Each row of the table is one of 8 nickel-doped crystals, and the columns give the change in volume per atom and distance to the site's neighbours. All values come from calculations with r2SCAN, run in the unnamed code.

```
crystal,crystal structure,defect,change in volume (%),mean distance to neighbours (Å)
AlSb,zinc blende,"Ni-doped, cell of 54 atoms",-0.756,2.52
Fe3Ge,Cu3Au type,"Ni-doped, cell of 32 atoms",-0.314,2.58
Ta,bcc,"Ni-doped, cell of 32 atoms",-1.232,2.80
AlP,zinc blende,"Ni-doped, cell of 54 atoms",-0.523,2.29
Pt5Rh3,I4/mmm,"Ni-doped, cell of 32 atoms",-0.459,2.71
AlAs,zinc blende,"Ni-doped, cell of 32 atoms",-0.746,2.37
CoPtSiGe,Pmc2_1,"Ni-doped, cell of 32 atoms",0.181,2.56
TaNb3Al12,P2/m,"Ni-doped, cell of 32 atoms",-0.510,2.78
```

Of all crystals in the table, Ni-doped CoPtSiGe has the largest change in volume per atom (0.181 %) and Ni-doped Ta the smallest (−1.232 %). Knowing the distance to the site's neighbours of a crystal in this set does not tell you much about its change in volume per atom. Ni-doped Ta and Ni-doped TaNb3Al12 have nearly the same distance to the site's neighbours (2.80 Å and 2.78 Å), but clearly different values of the change in volume per atom: −1.232 % and −0.510 %.